## Films that contain niobium: calculated surface energy and density of states near the Fermi level

In this example we consider 16 films that contain niobium. For each of them the surface energy and density of states near the Fermi level were calculated at the PBEsol level using Quantum ESPRESSO 7.5, and the results are collected in the following table.

| crystal | crystal structure | film | surface energy (J/m²) | DOS within 0.2 eV of the Fermi level (states/eV per atom) |
|---|---|---|---|---|
| NbGaC2(11-20) | P-3m1 | 5.3 Å | 1.852 | 0.3 |
| TaNbN2(010) | Pmm2 | 13.2 Å | 3.348 | 0.4 |
| TaNb2C3(010) | Immm | 8.9 Å | 1.766 | 0.4 |
| Nb2CN(10-10) | P-3m1 | 10.4 Å | 2.635 | 0.4 |
| ZrHfNbN3(110) | I4mm | 6.7 Å | 1.644 | 0.5 |
| NbN(11-20) | NiAs type | 7.4 Å | 2.940 | 0.5 |
| TaNb2N3(010) | Cm | 7.3 Å | 3.293 | 0.6 |
| NbZn2Fe(110) | P4/mmm | 3.9 Å | 1.827 | 0.6 |
| TiNb3CN3(11-20) | R3m | 4.6 Å | 2.897 | 0.6 |
| NbIrSi(001) | Pnma | 14.5 Å | 3.151 | 0.6 |
| Nb3Te4(0001) | P6_3/m | 7.2 Å | 0.975 | 0.7 |
| TiNbAlC(10-10) | P-3m1 | 5.3 Å | 2.795 | 0.8 |
| NbAl3(100) | I4/mmm | 3.8 Å | 2.192 | 1.0 |
| YNbPd(110) | I4mm | 9.1 Å | 1.395 | 1.1 |
| Ti3Nb(100) | I4/mmm | 3.9 Å | 1.802 | 1.5 |
| ZrNb(001) | P2_1/m | 5.7 Å | 1.886 | 1.7 |

Of the crystals in the table, TaNbN2(010) has the highest surface energy, 3.348 J/m², and Nb3Te4(0001) has the lowest, 0.975 J/m². In this table, surface energy and density of states near the Fermi level show no clear relation to each other. Although NbZn2Fe(110) and Ti3Nb(100) have almost equal surface energy, 1.827 J/m² and 1.802 J/m², their values of density of states near the Fermi level are clearly different, 0.6 states/eV per atom and 1.5 states/eV per atom.